Calculated band gap, mean nearest-neighbour distance and density of crystals of space group Cmc2_1

For each of 10 crystals of space group Cmc2_1, the table records the band gap, mean nearest-neighbour distance and density as calculated with r2SCAN in VASP.

```
crystal,band gap (eV),mean nearest-neighbour distance (Å),density (g/cm³)
Cs2Se3,1.1,2.87,4.3
BaSrCuP2,0.0,2.64,4.3
ZrTi3Si4,0.0,2.50,4.6
BaCoF4,1.6,2.12,5.1
AlGa2N3,3.2,1.91,5.2
Ga3AsN2,1.7,2.05,6.0
CdHg2Se3,0.0,2.67,7.0
MoSbP,0.0,2.51,7.7
Hf3N2O3,3.8,2.05,9.2
PdBi,0.0,2.87,12.2
```

There is a general tendency for the band gap to be smaller in crystals with a larger mean nearest-neighbour distance. The tendency does not hold for Cs2Se3 and ZrTi3Si4. With a mean nearest-neighbour distance of 2.87 Å, Cs2Se3 exceeds ZrTi3Si4 (2.50 Å), while its band gap of 1.1 eV is larger than the 0.0 eV of ZrTi3Si4.